For 9 films that contain gallium, the ionisation energy, surface energy and electron affinity were calculated with PBEsol in VASP. The results are given in the following table.

```
crystal            crystal structure    film  ionisation energy (eV)  surface energy (J/m²)  electron affinity (eV)
GaAuTe2(11-20)                   R3m   6.7 Å                     4.8                  0.226                    4.73
AlGa2Bi3(100)                  I-4m2   9.0 Å                     4.2                  0.424                    4.02
AlGa4Sb5(11-20)                  R3m   8.7 Å                     4.6                  0.566                    4.05
Ga2InSbAs2(11-20)               P3m1   6.3 Å                     4.8                  0.585                    4.69
Ga5SbAs4(100)                   Imm2   6.1 Å                     4.9                  0.688                    4.80
GaInP2(11-20)                    R3m  10.0 Å                     5.2                  0.702                    4.30
AlGa3AsP3(11-20)                 R3m   9.7 Å                     5.3                  0.847                    4.52
Al3Ga2As3P2(010)                  Cm   5.9 Å                     5.4                  0.873                    5.10
Sc4GaN5(110)                    C2/m   8.9 Å                     3.5                  2.689                    2.72
```

As a rule, though not without exceptions, the crystals with the higher ionisation energy are also those with the larger electron affinity. This does not hold for GaInP2(11-20) and GaAuTe2(11-20). The ionisation energy is 5.2 eV for GaInP2(11-20) and 4.8 eV for GaAuTe2(11-20), whereas the electron affinity is 4.30 eV for GaInP2(11-20) and 4.73 eV for GaAuTe2(11-20), so that the electron affinity of GaInP2(11-20) is smaller. A second exception is given by AlGa3AsP3(11-20) and Ga5SbAs4(100). Of the two, the higher ionisation energy belongs to AlGa3AsP3(11-20) (5.3 eV, against 4.9 eV for Ga5SbAs4(100)), while its electron affinity of 4.52 eV is nonetheless smaller than the 4.80 eV of Ga5SbAs4(100). A mean electron affinity of 4.78 eV is obtained for the 4 crystals that contain arsenic, against 3.96 eV for all others. Of the crystals in the table, Al3Ga2As3P2(010) has the largest electron affinity, at 5.10 eV, and Sc4GaN5(110) has the smallest, at 2.72 eV.